## Crystals that contain cobalt compared by Poisson's ratio, minimum optical phonon frequency and shear modulus

For 9 crystals that contain cobalt, the table gives Poisson's ratio, minimum optical phonon frequency and shear modulus. The values come from PET-OMat-S calculations that I run in UPET 0.3.1.

| crystal | Poisson's ratio | min. optical phonon at Γ (cm⁻¹) | shear modulus (GPa) |
|---|---|---|---|
| Fe7CoB4 (Cmm2) | 0.27 | 112.7 | 125 |
| Co3Ni4Pd (P2/m) | 0.29 | 133.3 | 88 |
| ZrCoAs (half-Heusler) | 0.24 | 210.0 | 83 |
| CoPd2Pt (P2/m) | 0.32 | 57.5 | 70 |
| Co4SiGe7 (C2) | 0.30 | 110.2 | 60 |
| CoSiGe (half-Heusler) | 0.34 | 231.2 | 54 |
| CoCu3Ag (I4mm) | 0.35 | 81.8 | 45 |
| VCoSi2 (P4/mmm) | 0.40 | 134.5 | 37 |
| CoRhBiAs (P3m1) | 0.38 | 100.9 | 31 |

ZrCoAs has the lowest Poisson's ratio, 0.24, and VCoSi2 the highest, 0.40. As a rule, though not a strict one, a crystal with a higher shear modulus has a lower Poisson's ratio. Against this tendency, Fe7CoB4 has a higher shear modulus than ZrCoAs (125 GPa against 83 GPa) and yet a higher Poisson's ratio (0.27 against 0.24).